The table below lists the density, Young's modulus and transverse speed of sound of 17 crystals of three elements. All values were calculated with MACE-MPA-0+D3(BJ) in MACE 0.3.16.

| crystal | structure | density (g/cm³) | Young's modulus (GPa) | transverse speed of sound (km/s) |
|---|---|---|---|---|
| Li2GeS3 | Cmc2_1 | 2.6 | 42 | 2.5 |
| CaMg2As2 | P-3m1 | 3.5 | 93 | 3.3 |
| MgSiO3 | C2/m | 3.6 | 178 | 4.3 |
| GeC2O6 | C2 | 3.8 | 179 | 4.4 |
| MgTiO3 | C2/m | 3.8 | 183 | 4.3 |
| BaCaO4 | P2_1/c | 4.3 | 80 | 2.6 |
| LiNbO3 | R3c | 4.5 | 133 | 3.4 |
| Zn5HgS6 | Pm | 4.9 | 70 | 2.3 |
| Y7AlN8 | Cm | 4.9 | 137 | 3.3 |
| Al3InO6 | R3 | 5.1 | 292 | 4.7 |
| AlInSe3 | R32 | 5.5 | 56 | 1.9 |
| AlInO3 | R32 | 5.9 | 233 | 3.9 |
| AlAgTe2 | P3m1 | 6.1 | 24 | 1.2 |
| Lu4S5O | C2 | 6.9 | 80 | 2.1 |
| PbZrO3 | cubic perovskite | 7.8 | 199 | 3.1 |
| CeHfO4 | P4/mmm | 8.8 | 201 | 2.9 |
| W2MoSi6 | C222 | 8.9 | 501 | 4.8 |

As a rule, where the Young's modulus is higher, the transverse speed of sound is higher too. Compare CeHfO4 with MgSiO3: although CeHfO4 has the higher Young's modulus, 201 GPa as opposed to 178 GPa, its transverse speed of sound (2.9 km/s) is lower than that of MgSiO3 (4.3 km/s). The tendency is broken by AlInO3 and GeC2O6 as well. Here the higher Young's modulus belongs to AlInO3, 233 GPa as opposed to 179 GPa, whereas the transverse speed of sound is lower for AlInO3 (3.9 km/s) than for GeC2O6 (4.4 km/s). The highest Young's modulus in this set belongs to W2MoSi6 (501 GPa) and the lowest to AlAgTe2 (24 GPa).